## On the mean nearest-neighbour distance and density of crystals of space group Pmmn

Calculations with MACE-MPA-0+D3(BJ) in MACE 0.3.16 provide the mean nearest-neighbour distance and density of the 8 crystals of space group Pmmn gathered in the table below. The column of mean atomic masses is derived from the formulae and does not depend on the calculations.

| crystal | mean nearest-neighbour distance (Å) | mean atomic mass (u) | density (g/cm³) |
|---|---|---|---|
| V2O5 | 1.724 | 26 | 3.30 |
| Nb2O5 | 1.884 | 38 | 4.35 |
| AlClO | 2.015 | 26 | 2.80 |
| ZrHfO4 | 2.074 | 56 | 8.18 |
| CsRbO2 | 2.212 | 63 | 4.19 |
| WMoS4 | 2.404 | 68 | 6.28 |
| ZrIN | 2.420 | 77 | 5.41 |
| WMoSe4 | 2.530 | 99 | 7.99 |

Among these crystals the mean nearest-neighbour distance is largest for WMoSe4, at 2.530 Å, and smallest for V2O5, at 1.724 Å. The mean atomic mass and the mean nearest-neighbour distance tend to go together: where the mean atomic mass is higher, the mean nearest-neighbour distance is mostly larger as well. The tendency does not hold everywhere. Compared with AlClO, Nb2O5 has the higher mean atomic mass (38 u against 26 u) but a mean nearest-neighbour distance that is smaller, 1.884 Å against 2.015 Å.